Computed electron mean free path at 300 K and lattice parameter c for crystals of space group Imma

The table lists the electron mean free path at 300 K and lattice parameter c of 6 crystals of space group Imma, as calculated with r2SCAN in the unnamed code.

```
crystal  electron mean free path at 300 K (nm)  c (Å)
TiMoN                                        3   8.00
LaIn2                                        3   9.24
VMoN                                         5   7.81
AlCuMo                                       5   6.78
TaAlCu                                       7   6.93
AlCuW                                        9   6.76
```

- Where the lattice parameter c is larger, the electron mean free path at 300 K is usually shorter.
- One exception is given by TaAlCu and AlCuMo, with values of lattice parameter c of 6.93 Å and 6.78 Å and values of electron mean free path at 300 K of 7 nm and 5 nm. Here the crystal with the larger lattice parameter c, TaAlCu, has the longer electron mean free path at 300 K.
- The mean electron mean free path at 300 K is 7 nm for the 3 crystals that contain copper and 4 nm for all others.